For 9 crystals that contain oxygen, the density, Poisson's ratio and Young's modulus were calculated with SevenNet-l3i5 using SevenNet 0.13.0, and the results are collected in the table.

```json
[
  {"crystal": "W3Ge2SnO15", "structure": "Cm", "density (g/cm³)": 6.760, "Poisson's ratio": 0.31, "Young's modulus (GPa)": 171.42},
  {"crystal": "NaLiTa2O6", "structure": "Cmmm", "density (g/cm³)": 6.774, "Poisson's ratio": 0.21, "Young's modulus (GPa)": 241.59},
  {"crystal": "ZrHfTiGeO8", "structure": "P2", "density (g/cm³)": 5.572, "Poisson's ratio": 0.38, "Young's modulus (GPa)": 123.24},
  {"crystal": "GaInFeO4", "structure": "R3m", "density (g/cm³)": 5.840, "Poisson's ratio": 0.37, "Young's modulus (GPa)": 104.73},
  {"crystal": "Sc3Zn2GaO8", "structure": "Cm", "density (g/cm³)": 4.534, "Poisson's ratio": 0.33, "Young's modulus (GPa)": 155.09},
  {"crystal": "ScInO3", "structure": "Cm", "density (g/cm³)": 5.282, "Poisson's ratio": 0.37, "Young's modulus (GPa)": 106.59},
  {"crystal": "Lu2Mn2O7", "structure": "Fd-3m", "density (g/cm³)": 7.832, "Poisson's ratio": 0.28, "Young's modulus (GPa)": 250.20},
  {"crystal": "In4TeSeO4", "structure": "Cmmm", "density (g/cm³)": 7.266, "Poisson's ratio": 0.41, "Young's modulus (GPa)": 38.29},
  {"crystal": "Al2Ga5BiO12", "structure": "R3", "density (g/cm³)": 6.386, "Poisson's ratio": 0.32, "Young's modulus (GPa)": 185.00}
]
```

Lu2Mn2O7 gave the highest Young's modulus of all the crystals listed (250.20 GPa), and In4TeSeO4 gave the lowest Young's modulus (38.29 GPa). The Poisson's ratio and the Young's modulus mostly ran in opposite directions: crystals with a higher Poisson's ratio generally showed a lower Young's modulus. The tendency did not hold for ZrHfTiGeO8 and GaInFeO4. Although the Poisson's ratio of ZrHfTiGeO8 was higher (0.38, compared with 0.37), its Young's modulus came out higher (123.24 GPa, compared with 104.73 GPa). Averaged over the 3 crystals that contain indium, the Young's modulus was 83.20 GPa. For the other crystals, the mean was 187.76 GPa.